The bulk modulus, shear modulus, density and lattice parameter a shown below for 6 crystals of space group Imm2 that contain sulfur were calculated with LDA, with every run done in CP2K.

```
crystal     bulk modulus (GPa)  shear modulus (GPa)  density (g/cm³)  a (Å)
Cd2HgTe2S                   51                   15            6.492  4.435
Mg3Se2S                     52                   18            2.947  4.120
ZnCd4Se2S3                  64                   20            5.265  4.074
Cd4HgS5                     64                   18            5.500  4.110
ZnCd2S3                     71                   23            4.789  3.957
Zn3Hg2SeS4                  75                   25            6.200  3.900
```

Sorting the table by lattice parameter a shows the shear modulus mostly decreasing as the lattice parameter a increases. The 3 crystals that contain zinc have a mean shear modulus of 23 GPa, compared with 17 GPa for the rest.